# Computed density and mean nearest-neighbour distance of crystals of two elements

Below are 6 crystals of two elements. Their density and mean nearest-neighbour distance come from calculations with PBE, run in VASP 6.6.1.

```
crystal             density (g/cm³)  mean nearest-neighbour distance (Å)
TiIn (WC type)                6.700                                 3.01
Li7Ge2 (Cmmm)                 2.368                                 2.60
TiIn2 (I4/mmm)                7.073                                 2.97
Si9Sn7 (P3m1)                 4.273                                 2.55
Pd2Pt (Cmmm)                 14.709                                 2.78
HfSi (zinc blende)            6.184                                 2.62
```

Compare the columns for mean nearest-neighbour distance and density. Where the mean nearest-neighbour distance is larger, the density is mostly higher too. The tendency does not hold everywhere. Take TiIn and Pd2Pt. The mean nearest-neighbour distance of TiIn is 3.01 Å and that of Pd2Pt is 2.78 Å, so TiIn has the larger mean nearest-neighbour distance. Even so, the density of TiIn is lower than that of Pd2Pt, 6.700 g/cm³ compared with 14.709 g/cm³. For the mean nearest-neighbour distance, the two ends of the range are TiIn and Si9Sn7. TiIn sits at the top with 3.01 Å, and Si9Sn7 sits at the bottom with 2.55 Å.